For 10 elemental crystals, I computed the volume per atom and density with VASP at the r2SCAN level, and the results are collected in the following table.

| crystal | volume per atom (Å³) | density (g/cm³) |
|---|---|---|
| Ga (I-43d) | 17.9 | 6.47 |
| Ca (Pm-3m) | 43.3 | 1.54 |
| Rb (Cmcm) | 92.8 | 1.53 |
| Ir (bcc) | 14.8 | 21.54 |
| Zr (bcc) | 23.0 | 6.59 |
| Au (Cmme) | 18.0 | 18.20 |
| Ga (bcc) | 18.3 | 6.33 |
| Pb (R-3m) | 33.1 | 10.39 |
| Pt (Immm) | 15.5 | 20.86 |
| Sr (hcp) | 56.7 | 2.57 |

Crystals with a larger volume per atom mostly have a lower density. Compared with Ga (I-43d), Pb has a larger volume per atom, 33.1 Å³ against 17.9 Å³. Its density, however, is higher: 10.39 g/cm³ for Pb and 6.47 g/cm³ for Ga (I-43d). The higher density of Pb despite its larger volume per atom follows from the heavier atoms of Pb: their mean mass is 207 u, while that of Ga (I-43d) is 70 u.